11 crystals of space group P4/nmm were calculated with PBEsol in VASP. The table gives their degrees of spin polarisation near the Fermi level. All geometries come from a prior relaxation with PBE. Mean atomic mass comes from the formula, not from the calculations.

| crystal | mean atomic mass (u) | degree of spin polarisation (%) |
|---|---|---|
| CrBiPO | 76.99 | 17.14 |
| CeAsS | 82.37 | 80.97 |
| MnGaGe | 65.76 | 4.88 |
| CaMnBi2 | 128.24 | 18.26 |
| Fe2As | 62.20 | 71.39 |
| LaCrPO | 59.47 | 25.15 |
| Mn2Sb | 77.21 | 44.35 |
| VMnP | 45.62 | 27.59 |
| Mn2As | 61.60 | 46.89 |
| YMnAs2 | 73.42 | 1.45 |
| CrSbPO | 55.18 | 4.32 |

CeAsS has the highest degree of spin polarisation near the Fermi level in the table, 80.97 %, and YMnAs2 the lowest, 1.45 %. In this set, degree of spin polarisation near the Fermi level shows no clear dependence on mean atomic mass. The 4 crystals that contain arsenic have a mean degree of spin polarisation near the Fermi level of 50.17 %, the others one of 20.24 %.